Each of the 10 crystals of space group Pmmm in this table has its shear modulus, Poisson's ratio, Debye temperature and bulk modulus from a MACE-MPA-0 calculation run in MACE 0.3.16.

| crystal | shear modulus (GPa) | Poisson's ratio | elastic Debye temperature (K) | bulk modulus (GPa) |
|---|---|---|---|---|
| ScVGa2 | 49.9 | 0.27 | 376.9 | 91.38 |
| TiNb3O8 | 73.0 | 0.35 | 545.0 | 218.15 |
| Fe2PdPt | 80.5 | 0.31 | 354.6 | 187.03 |
| Fe3Co3Pt2 | 82.6 | 0.32 | 374.8 | 196.92 |
| ZrHfTiNbO8 | 84.9 | 0.32 | 540.5 | 204.84 |
| BaSrTiNbO6 | 86.7 | 0.27 | 543.0 | 161.54 |
| Ti3TaO8 | 89.3 | 0.30 | 593.2 | 193.44 |
| Fe3Ni5Pt4 | 91.8 | 0.31 | 373.2 | 213.18 |
| Y2InN3 | 97.2 | 0.23 | 526.5 | 150.02 |
| HfTi2CrN4 | 101.9 | 0.29 | 551.0 | 208.45 |

In most rows, Poisson's ratio and bulk modulus move together: a higher Poisson's ratio usually comes with a higher bulk modulus. The rule does not hold for every pair. Fe2PdPt has a higher Poisson's ratio than HfTi2CrN4 (0.31 against 0.29), yet a lower bulk modulus (187.03 GPa against 208.45 GPa). Fe3Co3Pt2 and Fe3Ni5Pt4 likewise do not follow the rule. The Poisson's ratio of Fe3Co3Pt2 is 0.32 and thus higher than that of Fe3Ni5Pt4 at 0.31, whereas the bulk modulus of Fe3Co3Pt2, 196.92 GPa, is lower than that of Fe3Ni5Pt4, 213.18 GPa.